Below we give the densities of states near the Fermi level for 9 crystals of two elements, as calculated with PBE+SOC in FLEUR. We relax all crystal structures with PBEsol before these calculations. We obtain the mean atomic mass from the chemical formula, not from the calculations.

| crystal | structure | mean atomic mass (u) | DOS within 0.2 eV of the Fermi level (states/eV per atom) |
|---|---|---|---|
| BaAl4 | I4/mmm | 49 | 0.26 |
| ZnCu | NiAs type | 64 | 0.31 |
| HfB2 | P6/mmm | 67 | 0.10 |
| ZnPd | P4/mmm | 86 | 0.21 |
| LiPd7 | Fm-3m | 94 | 1.44 |
| Nb2Mo3 | R-3m | 95 | 0.58 |
| NaPb | P4/mmm | 115 | 0.47 |
| Ta2Mo3 | R-3m | 130 | 0.49 |
| TaAu | P4/mmm | 189 | 0.70 |

The mean atomic mass and the density of states near the Fermi level follow a common trend: where the mean atomic mass is higher, the density of states near the Fermi level is usually higher too. The trend does not hold for Ta2Mo3 and LiPd7. Although the mean atomic mass of Ta2Mo3 is higher (130 u against 94 u), its density of states near the Fermi level is lower (0.49 states/eV per atom against 1.44 states/eV per atom). Another exception involves BaAl4 and HfB2. Here HfB2 shows the higher mean atomic mass, 67 u against 49 u, and nevertheless a lower density of states near the Fermi level, 0.10 states/eV per atom against 0.26 states/eV per atom for BaAl4. The density of states near the Fermi level separates LiPd7 (1.44 states/eV per atom) from Nb2Mo3 (0.58 states/eV per atom), even though their mean atomic mass nearly matches (94 u and 95 u).